# Surface energy and work function of films with (001) faces that contain silicon

The table below lists the surface energy and work function of 15 films with (001) faces that contain silicon, all calculated with r2SCAN in GPAW 26.7.0.

| crystal | crystal structure | film | surface energy (J/m²) | work function (eV) |
|---|---|---|---|---|
| CoNiSi2(001) | P2_1 | 13.3 Å | 1.321 | 4.83 |
| CoIrSiGe(001) | P2_1 | 9.4 Å | 1.427 | 4.73 |
| Ni2SiGe(001) | P2_1/m | 17.0 Å | 1.550 | 4.57 |
| PtRuSiGe(001) | P2_1 | 9.9 Å | 1.611 | 4.48 |
| TiNbSi4(001) | C2/m | 7.2 Å | 1.634 | 4.41 |
| FeSi(001) | P2_13 | 8.8 Å | 1.929 | 4.39 |
| Co2SiGe(001) | P2_1 | 9.0 Å | 2.005 | 4.57 |
| Ti2MoSi6(001) | C222 | 6.5 Å | 2.031 | 3.63 |
| NiSi(001) | Pnma | 5.5 Å | 2.042 | 4.34 |
| CoSi(001) | P2_13 | 6.6 Å | 2.071 | 4.50 |
| Ru2SiGe(001) | P2_1 | 4.8 Å | 2.174 | 4.70 |
| ZrSi(001) | Pnma | 7.9 Å | 2.392 | 3.92 |
| TiSi(001) | Pnma | 9.9 Å | 2.564 | 4.12 |
| HfNi2Si(001) | Pmma | 18.1 Å | 2.650 | 4.08 |
| NbIrSi(001) | Pnma | 14.5 Å | 2.995 | 4.27 |

The work function and the surface energy broadly move in opposite directions: where the work function is larger, the surface energy is usually lower. An example of an exception is provided by Ru2SiGe(001) and TiNbSi4(001). The work function is larger for Ru2SiGe(001) (4.70 eV) than for TiNbSi4(001) (4.41 eV), but the surface energy is higher for Ru2SiGe(001), at 2.174 J/m² against 1.634 J/m². If we separate the 4 crystals that contain cobalt from the rest, their mean surface energy is 1.706 J/m², against 2.143 J/m² for the others. Consider CoIrSiGe(001) and Ru2SiGe(001): their work functions nearly coincide (4.73 eV and 4.70 eV), whereas the surface energy is 1.427 J/m² for the former and 2.174 J/m² for the latter.